**Maximum gap near the Fermi level and maximum atomic spin moment for a set of aluminium vacancies in crystals that contain arsenic**

For 8 aluminium vacancies in crystals that contain arsenic, the table gives maximum gap near the Fermi level and maximum atomic spin moment. The values come from HSE06 calculations run in VASP 6.6.1. The structures used here had earlier been relaxed with PBE.

| crystal | crystal structure | defect | max. gap near the Fermi level (eV) | max. spin moment of an atom (μB) |
|---|---|---|---|---|
| Al5As4P | R3m | Al vacancy (site 3 of 5), cell of 29 atoms | 1.3 | 0.317 |
| AlAs | zinc blende | Al vacancy, cell of 53 atoms | 1.3 | 0.304 |
| Al4GaAsP4 | Cm | Al vacancy (site 4 of 4), cell of 29 atoms | 1.1 | 0.304 |
| Al2AsP | P3m1 | Al vacancy (next to 3 As and 1 P), cell of 35 atoms | 1.2 | 0.294 |
| AlGa2As3 | P3m1 | Al vacancy, cell of 53 atoms | 0.6 | 0.268 |
| Al4GaSbAs4 | R3m | Al vacancy (site 2 of 4), cell of 29 atoms | 0.6 | 0.085 |
| Al6SbAs5 | P3m1 | Al vacancy (site 4 of 6), cell of 35 atoms | 0.8 | 0.080 |
| Al2SbAs | P3m1 | Al vacancy (next to 3 As and 1 Sb), cell of 35 atoms | 0.8 | 0.066 |

The maximum atomic spin moment is largest for the Al vacancy in Al5As4P and smallest for the Al vacancy in Al2SbAs, at 0.317 μB and 0.066 μB respectively. Crystals with a larger maximum gap near the Fermi level mostly have a larger maximum atomic spin moment as well. The Al vacancy in Al6SbAs5 and the Al vacancy in AlGa2As3 go against this: the Al vacancy in Al6SbAs5 has the larger maximum gap near the Fermi level of the two (0.8 eV against 0.6 eV), yet its maximum atomic spin moment is smaller, 0.080 μB against 0.268 μB. Split by whether they contain antimony, the crystals differ in mean maximum atomic spin moment: 0.077 μB for those 3, 0.297 μB for the others.